Listed below are 14 crystals with the half-Heusler structure together with their maximum zone-centre phonon frequency without LO shift, volume per atom and minimum optical phonon frequency, as calculated with MACE-MPA-0 using MACE. Unlike the other columns, the mean atomic mass is obtained from the formula rather than from the calculations.

| crystal | mean atomic mass (u) | max. phonon at Γ, no LO shift (cm⁻¹) | volume per atom (Å³) | min. optical phonon at Γ (cm⁻¹) |
|---|---|---|---|---|
| VRuSi | 60 | 292.24 | 15.91 | 235.24 |
| NiSiGe | 53 | 252.23 | 14.83 | 198.07 |
| VNiSi | 46 | 309.40 | 13.72 | 195.19 |
| LiTbSi | 65 | 397.77 | 20.45 | 182.12 |
| ScPdSb | 91 | 200.01 | 21.52 | 159.06 |
| MnPtSb | 124 | 167.16 | 20.36 | 152.94 |
| AlGaAu | 98 | 215.56 | 19.04 | 148.94 |
| DyNiSb | 114 | 166.81 | 21.46 | 148.17 |
| HfCoBi | 149 | 219.47 | 19.86 | 138.39 |
| HfRuSi | 103 | 245.63 | 18.26 | 130.33 |
| NiSnC | 63 | 249.32 | 14.21 | 129.75 |
| GaCuPt | 109 | 209.43 | 16.08 | 105.03 |
| LaPdSn | 121 | 111.25 | 27.66 | -42.45 |
| ZnCuN | 48 | 169.60 | 11.33 | -110.79 |

Among these crystals, LaPdSn has the largest volume per atom, at 27.66 Å³, and ZnCuN the smallest, at 11.33 Å³. Crystals with a larger volume per atom tend to have a higher mean atomic mass as well.

One counterexample is LiTbSi, whose volume per atom of 20.45 Å³ is larger than that of GaCuPt (16.08 Å³). Its mean atomic mass of 65 u is nevertheless lower than the 109 u found for GaCuPt. ScPdSb and HfCoBi form a further exception: the larger volume per atom belongs to ScPdSb (21.52 Å³ compared with 19.86 Å³), yet its mean atomic mass is lower (91 u compared with 149 u). LiTbSi and MnPtSb differ little in volume per atom (20.45 Å³ and 20.36 Å³) but markedly in mean atomic mass (65 u and 124 u). The table reports imaginary frequencies with a negative sign. Where one appears, the structure is unstable in its present form.